The calculations used PBE as implemented in GPAW 26.7.0. They were carried out for 8 crystals of four elements. The table gives the resulting maximum zone-centre phonon frequency without LO shift, density and minimum optical phonon frequency.

```
crystal      structure  max. phonon at Γ, no LO shift (cm⁻¹)  density (g/cm³)  min. optical phonon at Γ (cm⁻¹)
TiCoPtMo         F-43m                                227.45             11.6                            143.8
Al4SbAsP2        P-42m                                390.43              3.2                             87.3
Li3LaBiP          P3m1                                406.47              5.2                             75.3
AlGaInAs3         P3m1                                349.91              4.7                             44.5
LaAgSeO           P3m1                                283.00              5.9                             42.7
Ga3InSb2As2       P3m1                                239.48              5.2                             31.1
Mg2TiSnO6         P4mm                                821.12              3.8                            -90.3
Ca2ZrSnO6       P4/mmm                                788.85              4.7                           -147.2
```

Where the maximum zone-centre phonon frequency without LO shift is higher, the density is mostly lower. Li3LaBiP and AlGaInAs3 go against this tendency. Li3LaBiP has the higher maximum zone-centre phonon frequency without LO shift, 406.47 cm⁻¹ against 349.91 cm⁻¹. Yet its density is higher, 5.2 g/cm³ against 4.7 g/cm³. The highest density in the table belongs to TiCoPtMo, with 11.6 g/cm³. The lowest belongs to Al4SbAsP2, with 3.2 g/cm³.

Negative entries in the phonon table stand for imaginary frequencies. An imaginary frequency means that the structure is not stable in this form.